Crystals of two elements compared by mean nearest-neighbour distance and formation energy

For 12 crystals of two elements, the table gives the mean nearest-neighbour distance and formation energy as calculated with MACE-MPA-0 in MACE. The formula gives the mean atomic mass directly, independent of the calculations.

| crystal | mean nearest-neighbour distance (Å) | formation energy (eV/atom) | mean atomic mass (u) |
|---|---|---|---|
| SiO2 (Cmce) | 1.62 | -2.9736 | 20.03 |
| MnB (Pnma) | 1.95 | -0.5505 | 32.87 |
| Co4B3 (C2/c) | 1.96 | -0.2816 | 38.31 |
| TiO (C2/m) | 2.05 | -2.5825 | 31.93 |
| Ni4Pd (R-3m) | 2.49 | 0.0677 | 68.24 |
| GaNi3 (Cu3Au type) | 2.53 | -0.2913 | 61.45 |
| Ge3Sn (P3m1) | 2.54 | 0.0351 | 84.15 |
| VGe2 (P6_422) | 2.60 | -0.1629 | 65.40 |
| Ti2V (Cmcm) | 2.61 | 0.1149 | 48.89 |
| MnCu3 (Cu3Au type) | 2.62 | 0.0891 | 61.39 |
| PdRh3 (Cu3Au type) | 2.73 | 0.0879 | 103.79 |
| SrAl4 (I4/mmm) | 2.80 | -0.2318 | 39.11 |

On the whole, the crystals with the larger mean nearest-neighbour distance also have the higher formation energy. The tendency fails for SrAl4 against Ni4Pd: the mean nearest-neighbour distance of SrAl4 is larger (2.80 Å versus 2.49 Å), and still its formation energy is lower (-0.2318 eV/atom versus 0.0677 eV/atom). SrAl4 has the largest mean nearest-neighbour distance in the table, 2.80 Å, and SiO2 has the smallest mean nearest-neighbour distance, 1.62 Å.